Crystals that contain gallium, calculated elastic constant C33 and longitudinal speed of sound

The table lists elastic constant C33 and longitudinal speed of sound for 14 crystals that contain gallium, calculated with PET-OMat-S+D3(BJ) in UPET 0.3.1.

```
crystal              C33 (GPa)  longitudinal speed of sound (km/s)
GaIn2Sb3 (I-4m2)          60.4                                3.58
GaIn2As3 (I-4m2)          81.0                                4.14
Ga4In3Sb7 (R3m)           83.4                                3.58
GaInSb2 (P3m1)            88.4                                3.55
Ga4In2Sb3As3 (P3m1)      105.4                                4.07
GaIn5As5P (P3m1)         109.0                                4.17
GaF3 (R-3c)              128.3                                4.75
Al6GaP7 (I-4m2)          129.6                                7.57
Ga2InAs3 (P6_3mc)        132.4                                4.34
YAlGa2N4 (I-4)           182.4                                6.82
GaInBP3 (P3m1)           211.7                                5.47
AlGaPN (P3m1)            253.9                                6.87
GaN (wurtzite)           377.5                                7.37
Sc2Ga3InN6 (P3m1)        415.1                                7.44
```

The elastic constant C33 is highest for Sc2Ga3InN6, at 415.1 GPa, and lowest for GaIn2Sb3, at 60.4 GPa. As longitudinal speed of sound rises, elastic constant C33 mostly rises too.

Compare Al6GaP7 with GaInBP3. With 7.57 km/s, Al6GaP7 has the higher longitudinal speed of sound (against 5.47 km/s), yet its elastic constant C33 of 129.6 GPa is lower than the 211.7 GPa of GaInBP3. With almost equal longitudinal speeds of sound, 7.57 km/s and 7.44 km/s, Al6GaP7 and Sc2Ga3InN6 still differ clearly in elastic constant C33: 129.6 GPa against 415.1 GPa.